## Computed substitution energy and density of states near the Fermi level for a set of selenium-doped crystals that contain boron

What follows is a table of 6 selenium-doped crystals that contain boron together with their substitution energy and density of states near the Fermi level, each value calculated with PBEsol in VASP 6.6.1.

| crystal | crystal structure | defect | substitution energy (eV) | DOS within 0.4 eV of the Fermi level (states/eV per atom) |
|---|---|---|---|---|
| NbB | Cmcm | Se-doped, cell of 28 atoms | 3.4 | 0.316 |
| B3AsN2 | P3m1 | Se-doped, cell of 24 atoms | 0.9 | 0.137 |
| AlB3Sb2P2 | Cmm2 | Se-doped, cell of 32 atoms | 0.9 | 0.131 |
| GaBSb2 | R3m | Se-doped, cell of 28 atoms | 0.8 | 0.160 |
| KB6 | Pm-3m | Se-doped, cell of 28 atoms | −0.1 | 0.113 |
| Al3Ga4BAs4N4 | P3m1 | Se-doped, cell of 32 atoms | −0.8 | 0.109 |

- As a broad tendency, the crystals with a higher substitution energy are also the ones with a higher density of states near the Fermi level, though not in every case.
- The tendency does not hold for Se-doped AlB3Sb2P2 and Se-doped GaBSb2. Here the crystal with the higher substitution energy is Se-doped AlB3Sb2P2 (0.9 eV against 0.8 eV), but the density of states near the Fermi level of Se-doped AlB3Sb2P2 (0.131 states/eV per atom) is lower than that of Se-doped GaBSb2 (0.160 states/eV per atom).
- Looking at the density of states near the Fermi level column, Se-doped NbB stands at the top with 0.316 states/eV per atom, whereas Se-doped Al3Ga4BAs4N4, at 0.109 states/eV per atom, has the lowest density of states near the Fermi level of the table.

Here the defects carry no charge, and their energies are stated relative to exchanging atoms with the pure elements.